In this experiment the maximum gap near the Fermi level, substitution energy and change in volume per atom of 17 point defects in crystals that contain sulfur were computed with PBE, and the unnamed code was used for all runs. The table collects the results.

| crystal | crystal structure | defect | max. gap near the Fermi level (eV) | substitution energy (eV) | change in volume (%) |
|---|---|---|---|---|---|
| Rb2MnS2 | Ibam | Bi-doped, cell of 30 atoms | 0.47 | 1.9 | 4.020 |
| Ag2S | Cmcm | Sb-doped, cell of 24 atoms | 0.41 | 1.2 | 2.947 |
| GaCuSeS | Cc | Br-doped, +0.75% biaxial strain in the (001) plane, cell of 32 atoms | 0.22 | 1.4 | 2.610 |
| Zn2SeS | P-4m2 | Te-doped, cell of 32 atoms | 1.36 | 0.9 | 2.452 |
| CuInS2 | P6_3/mmc | Zn-doped, cell of 32 atoms | 0.56 | 0.3 | 1.574 |
| Zn3CdSeS3 | Cm | Cl-doped, +1.6% biaxial strain in the (001) plane, cell of 32 atoms | 1.31 | 1.0 | 1.442 |
| Ti4SN4O | Cm | C-doped, cell of 30 atoms | 1.00 | 3.7 | 1.373 |
| Pb4TeSeS2 | R3m | Br-doped, cell of 32 atoms | 0.44 | 0.1 | 1.096 |
| CdS | P6_3mc | Se-doped, cell of 48 atoms | 1.00 | 0.1 | 0.557 |
| SnS2 | Fd-3m | Sb-doped, cell of 24 atoms | 0.34 | 0.9 | 0.403 |
| CdSO4 | Pmn2_1 | Ag-doped, cell of 24 atoms | 2.48 | 3.0 | 0.304 |
| Pb6Te2SeS3 | P2/m | Sb-doped, cell of 24 atoms | 0.21 | 1.3 | −0.120 |
| AlInHgSe2S2 | C2 | Ag-doped, cell of 35 atoms | 1.05 | 0.9 | −0.450 |
| Mg2Zn3SnSe3S3 | P31m | As-doped, cell of 36 atoms | 0.29 | 1.3 | −0.560 |
| Cd4SeS3 | Pmm2 | Mn-doped, cell of 32 atoms | 0.65 | 0.2 | −1.189 |
| ZnCd3SeS3 | Pmm2 | N-doped, cell of 32 atoms | 0.89 | 3.7 | −2.965 |
| Zn2Cd2SeS3 | P3m1 | N-doped, cell of 32 atoms | 0.78 | 3.5 | −3.310 |

For this set of crystals, knowing the maximum gap near the Fermi level says little about the change in volume per atom. The 6 crystals that contain cadmium have a mean maximum gap near the Fermi level of 1.19 eV, the others one of 0.58 eV. The largest maximum gap near the Fermi level in this set belongs to Ag-doped CdSO4 (2.48 eV) and the smallest to Sb-doped Pb6Te2SeS3 (0.21 eV).

All defects considered here are neutral. Their energies refer to atoms exchanged with the pure elements.